On the minimum direct gaps of crystals of space group Amm2

Calculations with LDA in GPAW 26.7.0 were made for 17 crystals of space group Amm2, and the minimum direct gaps obtained from them are listed below. The crystal structures had been relaxed beforehand with PBE. The mean atomic mass listed in the table followed from the formula alone, not from the calculations.

\begin{tabular}{lrr}
\hline
crystal & minimum direct gap (eV) & mean atomic mass (u) \\
\hline
SrZrO3 & 3.653 & 45.4 \\
ZrHf2SiO8 & 3.592 & 50.4 \\
Ba2HfTiO6 & 3.066 & 59.7 \\
ZrGeO3 & 2.971 & 42.4 \\
ZrHf2SnO8 & 2.896 & 57.9 \\
ZrHf2TiO8 & 2.804 & 52.0 \\
PbZrO3 & 2.797 & 69.3 \\
HfTiPb2O6 & 2.701 & 73.7 \\
ZrTiGe2O6 & 2.499 & 38.0 \\
CaTiSeO2 & 2.145 & 39.8 \\
ZrTiSn2O6 & 2.052 & 47.3 \\
RbK5S6 & 1.528 & 39.4 \\
KNa2S3 & 1.452 & 30.2 \\
TiPbSO2 & 1.366 & 63.8 \\
Ba2NbBiO6 & 0.912 & 67.3 \\
Ga3InN4 & 0.709 & 47.5 \\
Al3GaSbAs2P & 0.561 & 56.7 \\
\hline
\end{tabular}

The minimum direct gap ranged from 0.561 eV for Al3GaSbAs2P to 3.653 eV for SrZrO3. Across these crystals, the minimum direct gap did not follow the mean atomic mass in any recognisable way. Such calculations left open whether all these crystals could be made. Some of them had never existed except on paper.